# Crystals that contain gold: density, transverse speed of sound, bulk modulus and elastic constant C44

Using MACE 0.3.16 with MACE-MPA-0, we computed the density, transverse speed of sound, bulk modulus and elastic constant C44 of 10 crystals that contain gold. The table gives the values.

```
crystal,density (g/cm³),transverse speed of sound (km/s),bulk modulus (GPa),C44 (GPa)
NdAuPb (P6_3mc),11.5,1.72,66,41.08
Cu3Au3Sn5Sb (P3m1),9.5,1.35,69,21.05
InCu2Au2Sb (I4mm),11.1,1.34,81,18.55
ZnAlAu (half-Heusler),8.6,1.41,87,25.33
ScAuSn (P6_3/mmc),9.6,2.09,98,47.35
ScNiAu2O4 (P-3m1),8.8,2.25,115,33.63
FeAu4 (R-3m),16.4,1.04,128,19.26
Au3Pd (Cu3Au type),16.7,1.41,141,45.78
ErCoAuB2 (I-4m2),11.8,2.56,164,69.36
Ni3Au (Cu3Au type),12.2,2.49,173,106.33
```

At the top of the range for elastic constant C44 was Ni3Au with 106.33 GPa. At the bottom was InCu2Au2Sb with 18.55 GPa. There was a general trend in the table for the elastic constant C44 to be higher when the transverse speed of sound was higher. The trend did not hold for ScNiAu2O4 and Au3Pd: ScNiAu2O4 had the higher transverse speed of sound (2.25 km/s, against 1.41 km/s for Au3Pd), but its elastic constant C44, 33.63 GPa, was lower than that of Au3Pd, 45.78 GPa.